For 11 crystals of three elements, the table gives the bulk modulus and volume per atom as we calculate them with HISS, using the unnamed code. The formula alone gives the mean atomic mass, so this column is not a calculated result.

```
crystal,bulk modulus (GPa),mean atomic mass (u),volume per atom (Å³)
CaSiO3 (cubic perovskite),260,23.23,8.97
TaV3C4 (Pm-3m),359,47.73,9.26
CaGeO3 (cubic perovskite),224,32.14,10.21
Ta3VC4 (Pm-3m),365,80.23,10.44
Ti3SbO2 (P-3m1),183,49.56,12.52
NiSiGe (P4/nmm),153,53.14,13.78
LaCuO2 (P6_3/mmc),112,58.61,18.02
Mg2Sc6O (Fm-3m),66,37.15,21.02
Mg2Sc6C (Fm-3m),65,36.71,21.90
Y3ScO (Pm-3m),69,65.53,23.60
BaMgGa3 (I-4m2),47,74.16,23.62
```

- The bulk modulus is highest for Ta3VC4, at 365 GPa, and lowest for BaMgGa3, at 47 GPa.
- Sorting the rows by volume per atom shows that the bulk modulus mostly drops along the way, so a larger volume per atom tends to mean a lower bulk modulus.
- Ta3VC4 and CaSiO3 go against this tendency. The volume per atom of Ta3VC4 is larger (10.44 Å³ against 8.97 Å³), yet its bulk modulus is higher (365 GPa against 260 GPa).
- Among the crystals that contain magnesium, 3 in all, the mean bulk modulus is 59 GPa. For the rest it is 216 GPa.